## Table of birefringence and refractive index across crystals that contain aluminium

The following table gives calculated birefringence and refractive index for 6 crystals that contain aluminium. The calculations used AM05 and were carried out in VASP. The structures used here were first relaxed with r2SCAN. The tabulated values were then calculated on those fixed structures.

| crystal | structure | birefringence, extraordinary less ordinary index | long-wavelength refractive index |
|---|---|---|---|
| AlSbO3 | R3m | -0.1310 | 2.244 |
| ScAlSb2O6 | R3m | -0.1111 | 2.207 |
| AlBiO3 | R3c | -0.0785 | 2.439 |
| ScAlO3 | R3c | -0.0633 | 2.056 |
| La2YAl3O9 | P-3m1 | -0.0027 | 2.186 |
| BeAl2SiN4 | I-42m | -0.0012 | 2.143 |

Sorting by birefringence and by refractive index gives broadly opposite orders, since crystals with a higher birefringence tend to have a lower refractive index. AlBiO3 and AlSbO3 go against this tendency. The birefringence of AlBiO3 (-0.0785) is higher than that of AlSbO3 (-0.1310), yet its refractive index (2.439) is higher than the refractive index of AlSbO3 (2.244).